## Crystals that contain sulfur compared by volume per atom and effective hole mass

For 7 crystals that contain sulfur, the volume per atom and effective hole mass were computed with optB86b-vdW, using VASP. The results are given in the table.

```
crystal           volume per atom (Å³)  hole mass (mₑ)
HfPbSO2 (P4/mmm)                 17.29           0.296
BeCdSeS (P3m1)                   20.97           0.355
ZrPtSe2S2 (Pm)                   21.69           0.580
PtSnSe2S2 (Pm)                   22.04           0.366
GaInS2 (P-6m2)                   24.10           0.364
Mg2Hg3SeS4 (R3m)                 25.54           0.165
SrS (rock salt)                  27.10           0.521
```

Looking at the effective hole mass column, the largest value is 0.580 mₑ for ZrPtSe2S2 and the smallest is 0.165 mₑ for Mg2Hg3SeS4. We see no clear trend connecting the effective hole mass to the volume per atom here. Compare ZrPtSe2S2 and PtSnSe2S2. Their volumes per atom are almost equal, 21.69 Å³ and 22.04 Å³, while the effective hole mass is 0.580 mₑ for ZrPtSe2S2 and 0.366 mₑ for PtSnSe2S2.